**Elastic constant C13, elastic constant C12 and lattice parameter a in crystals of space group R3m that contain phosphorus, computed values**

Using UPET 0.3.1 with PET-MAD-S 1.6+D3(BJ), elastic constant C13, elastic constant C12 and lattice parameter a were calculated for 6 crystals of space group R3m that contain phosphorus. The table gives the results.

```
crystal	C13 (GPa)	C12 (GPa)	a (Å)
SnPbAsP	7	22.9	4.08
SnPbSbP	10	20.6	4.24
SnPbBiP	12	18.1	4.31
Al3GaAs3P	36	44.6	3.96
In8As5P3	37	44.1	4.24
Al5AsP4	39	48.9	3.88
```

- Between Al5AsP4 (3.88 Å) and SnPbBiP (4.31 Å) lies the whole spread of lattice parameter a in this table.
- Sorting by lattice parameter a puts the crystals roughly, but not strictly, in order of falling elastic constant C12.
- Compare In8As5P3 with SnPbAsP. The lattice parameter a of In8As5P3 is 4.24 Å, that of SnPbAsP 4.08 Å, and yet the elastic constant C12 of In8As5P3 (44.1 GPa) is higher than that of SnPbAsP (22.9 GPa).

These calculations say nothing about whether every crystal here can be made. Several may exist only on paper.